Below are the surface energy and net spin moment per atom of 6 films with (100) faces. All values were calculated at the LDA level with SIESTA.

```
crystal        crystal structure    film  surface energy (J/m²)  net moment per atom (μB)
FeNi(100)                   Pmmn   7.5 Å                   3.34                      1.62
Ni6Pt(100)                  C2/m   9.9 Å                   3.27                      0.59
FeCoNi(100)                 C2/m   5.9 Å                   2.86                      1.38
CoNi2Pd3(100)               C2/m   6.4 Å                   2.09                      0.73
CaMnO3(100)                 Pnma  10.6 Å                   1.54                      0.60
VO2(100)                  rutile   4.5 Å                   1.28                      0.33
```

Of the crystals listed, FeNi(100) has the largest net spin moment per atom, at 1.62 μB, while VO2(100) has the smallest, at 0.33 μB. As a rule, though not without exceptions, a higher surface energy goes together with a larger net spin moment per atom in this table. An exception is Ni6Pt(100): its surface energy (3.27 J/m²) is higher than that of CoNi2Pd3(100) (2.09 J/m²), yet its net spin moment per atom (0.59 μB) is smaller than that of CoNi2Pd3(100) (0.73 μB).